The following table collects the calculated band gap, density and volume per atom of 9 crystals that contain hafnium. The calculations were carried out in the unnamed plane-wave code at the PBE+U level. No calculation enters the mean atomic mass, which is given by the formula of each crystal.

| crystal | structure | band gap (eV) | density (g/cm³) | mean atomic mass (u) | volume per atom (Å³) |
|---|---|---|---|---|---|
| HfO2 | P4_2/nmc | 4.7 | 10.22 | 70 | 11.40 |
| Hf3TiO8 | I-42m | 3.8 | 8.79 | 59 | 11.20 |
| Ba2HfPbO6 | P4/mmm | 0.3 | 8.07 | 76 | 15.55 |
| ZrHfO4 | P-4m2 | 4.3 | 8.05 | 56 | 11.47 |
| HfGeO4 | P-4m2 | 1.0 | 7.97 | 53 | 10.94 |
| HfTiO4 | P-4m2 | 2.8 | 7.44 | 48 | 10.80 |
| HfTiO4 | I4_1/a | 3.6 | 7.35 | 48 | 10.94 |
| Sr2ZrHfO6 | P4/mmm | 3.5 | 6.23 | 54 | 14.41 |
| HfTi3O8 | I-42m | 2.9 | 5.90 | 38 | 10.56 |

A larger volume per atom goes, as a rule, with a higher mean atomic mass. An exception is Sr2ZrHfO6 compared with HfO2. Although Sr2ZrHfO6 has the larger volume per atom, 14.41 Å³ against 11.40 Å³, its mean atomic mass of 54 u is lower than the 70 u of HfO2. The mean volume per atom is 10.88 Å³ over the 4 crystals that contain titanium and 12.75 Å³ over the remaining ones.